### Change in volume per atom and distance to the site's neighbours of point defects in crystals that contain germanium

The table covers 10 point defects in crystals that contain germanium. Its columns give the change in volume per atom and distance to the site's neighbours, as calculated with SevenNet-l3i5+D3(BJ) in SevenNet.

| crystal | crystal structure | defect | change in volume (%) | mean distance to neighbours (Å) |
|---|---|---|---|---|
| In2SiGeO7 | Cm | 25% Mg | -1.7 | 2.13 |
| Li2ZnGeO4 | Pc | 6.25% N | 0.6 | 1.97 |
| Co4Si3Ge | R3 | Cu-doped, cell of 32 atoms | 0.9 | 2.57 |
| Si3Ge3N8 | Pm | Ga-doped, cell of 28 atoms | 1.2 | 1.88 |
| ZnCdSiGeO6 | R3 | Ga-doped, cell of 40 atoms | 2.0 | 1.99 |
| Ge5SnN8 | R-3m | O-doped, cell of 28 atoms | 2.1 | 2.11 |
| ZrGe3O8 | Immm | Hf-doped, cell of 24 atoms | 3.5 | 2.06 |
| Si2GeSnO8 | Cmmm | Bi-doped, cell of 48 atoms | 3.5 | 2.14 |
| Ca3GeO | Pm-3m | Se-doped, cell of 40 atoms | 5.2 | 2.60 |
| Si2GeN4 | P2_1/m | 25% Sb | 6.3 | 2.04 |

Among these crystals, the change in volume per atom is largest for Si2GeN4 with 25% Sb and smallest for In2SiGeO7 with 25% Mg. The values are 6.3 % and -1.7 %. No clear link between the change in volume per atom and the distance to the site's neighbours appears in these data.